### Calculated formation energy and mean nearest-neighbour distance of crystals of four elements

Listed below are the formation energy and mean nearest-neighbour distance of 11 crystals of four elements, as calculated with PET-OMat-S using UPET 0.3.1.

| crystal | structure | formation energy (eV/atom) | mean nearest-neighbour distance (Å) |
|---|---|---|---|
| Al2GaIn5S8 | C2 | -0.63 | 2.4911 |
| Y2MgNiCu | Cmmm | -0.34 | 2.7547 |
| CdHgSeS | Ima2 | -0.39 | 2.6155 |
| Rb2InAuBr6 | Fm-3m | -1.15 | 2.9899 |
| In4Ni6AuPd | Pmm2 | -0.07 | 2.5629 |
| GaIn2SbP2 | I4mm | 0.13 | 2.6433 |
| Al2In2As3P | R3m | -0.34 | 2.5182 |
| LaMnFeGe2 | I-4m2 | -0.48 | 2.5842 |
| Zn3InAs2P | P-6m2 | -0.08 | 2.5129 |
| AlFeNiPt | F-43m | -0.43 | 2.5815 |
| ZrWSn2Se8 | C2/m | -0.54 | 2.6300 |

The mean nearest-neighbour distance does not follow the formation energy in any clear way for these crystals. A mean formation energy of -0.10 eV/atom is obtained for the 3 crystals that contain phosphorus, compared with -0.50 eV/atom for the rest.